The table lists the band gap, electron affinity and ionisation energy of 6 films with (11-20) faces, calculated with PBEsol in VASP.

```
crystal        crystal structure                    film  band gap (eV)  electron affinity (eV)  ionisation energy (eV)
InAs(11-20)             wurtzite                  10.7 Å          0.824                   4.207                     5.0
YZnPO(11-20)                R-3m                   3.8 Å          1.807                   2.963                     4.8
GaAlN2(11-20)                  –  8 Å, Ga at the surface          2.140                   3.617                     5.8
SiC(11-20)              wurtzite        12.3 Å, H-capped          2.497                   2.494                     5.0
CaMgS2(11-20)               R-3m                   3.8 Å          2.643                   2.426                     5.1
Li2IBr(11-20)                  –   8 Å, I at the surface          4.543                   2.248                     6.8
```

The electron affinity and the band gap tend to move in opposite directions: a larger electron affinity usually comes with a smaller band gap. Compare GaAlN2(11-20) with YZnPO(11-20): the electron affinity is 3.617 eV for GaAlN2(11-20) and 2.963 eV for YZnPO(11-20), while the band gap is 2.140 eV and 1.807 eV. So the crystal with the larger electron affinity here has the larger band gap. Of all entries, Li2IBr(11-20) has the largest band gap, at 4.543 eV, and InAs(11-20) the smallest band gap, at 0.824 eV.